Below are the densities of states near the Fermi level for 11 crystals of four elements, calculated with AM05 as implemented in ABINIT. The crystal structures were relaxed beforehand with r2SCAN. The mean atomic mass in the table is not a calculated result but follows directly from the formula.

\begin{tabular}{lrr}
\hline
crystal & DOS within 0.2 eV of the Fermi level (states/eV per atom) & mean atomic mass (u) \\
\hline
HfNbW2Mo4 (P4/mmm) & 0.583 & 128 \\
HfVW2Si4 (Pmm2) & 0.548 & 89 \\
HfTiW2Si4 (Pmm2) & 0.457 & 88 \\
HfW2MoSi5 (Cm) & 0.072 & 87 \\
TiTa2W2C5 (I4/mmm) & 0.376 & 84 \\
HfTaNbN3 (P3m1) & 0.410 & 82 \\
TiTa2NbC4 (C2/m) & 0.328 & 69 \\
TiWSiC (R3m) & 0.728 & 68 \\
Ca2SnPBr3 (P4/mmm) & 0.109 & 67 \\
TiTa2Mo2C5 (I4/mmm) & 0.408 & 66 \\
NbCrAlC (P-6m2) & 0.669 & 46 \\
\hline
\end{tabular}

In this table the density of states near the Fermi level and the mean atomic mass show no clear relation to each other.

These results do not show whether each crystal can be made in practice, and some of them exist only on paper.